Crystals of three elements: net spin moment per atom and formation energy

What follows is a table of 13 crystals of three elements. The net spin moment per atom and formation energy in it were calculated at the PBE level with VASP. The mean atomic mass is listed for reference. It is fixed by the composition, not computed.

| crystal | net moment per atom (μB) | formation energy (eV/atom) | mean atomic mass (u) |
|---|---|---|---|
| Co3W3C (Fd-3m) | 0.5 | −0.015 | 105.8 |
| Y12Fe6Pb (Im-3) | 0.3 | −0.106 | 84.7 |
| SrCoSn (Pnma) | 0.1 | −0.168 | 88.4 |
| Y4Co7Ge6 (Im-3m) | 0.0 | −0.553 | 70.8 |
| Hf6Ni16Si7 (Fm-3m) | 0.0 | −0.781 | 76.1 |
| Y5Cr2B7 (Cmmm) | 0.1 | −0.007 | 44.6 |
| V4Al11Ag (P4mm) | 0.0 | −0.163 | 38.0 |
| La4Mn5As8 (Amm2) | 0.2 | −0.746 | 84.1 |
| Mg2Mn2B (Cmcm) | 0.8 | 0.061 | 33.9 |
| LuMg2Co9 (P6_3/mmc) | 1.1 | −0.084 | 62.8 |
| Nb4MnSi (P4/mcc) | 0.0 | −0.240 | 75.8 |
| Nb7Fe6C8 (P6/m) | 0.3 | 0.095 | 51.5 |
| NiMo2P (C2/m) | 0.0 | −0.416 | 70.4 |

As a rough rule, crystals with a higher formation energy here also tend to have a larger net spin moment per atom, though not in every case. For V4Al11Ag and La4Mn5As8, the formation energy is −0.163 eV/atom and −0.746 eV/atom, and the net spin moment per atom is 0.0 μB and 0.2 μB. Here the crystal with the higher formation energy has the smaller net spin moment per atom, against the tendency. The formation energy ranges from −0.781 eV/atom for Hf6Ni16Si7 up to 0.095 eV/atom for Nb7Fe6C8.